The table below lists the densities of 8 crystals that contain titanium, calculated with PET-MAD-S 1.6+D3(BJ) in UPET. Mean atomic masses are included for reference. They follow from the formula and are not outputs of the calculations.

```
crystal      structure  density (g/cm³)  mean atomic mass (u)
TiBr2Cl2            P2             3.38                  55.7
TiSi5N8            I-4             3.57                  21.5
HfTiS4             I-4             3.75                  59.1
TiBr3Cl             P2             3.76                  64.6
ZrTiO4            P2_1             5.30                  33.8
BaSrTi2O6         P4mm             5.64                  41.7
Hf2TiSe3S3          Cm             6.04                  82.0
La4HfTi3O14       R-3m             6.36                  50.1
```

No crystal in the table exceeds the density of La4HfTi3O14, which is 6.36 g/cm³, and none falls below that of TiBr2Cl2, which is 3.38 g/cm³. For the crystals listed, the density gives no reliable indication of the mean atomic mass. Among the crystals in the table, 3 contain oxygen. Their mean density is 5.77 g/cm³, while that of the rest is 4.10 g/cm³.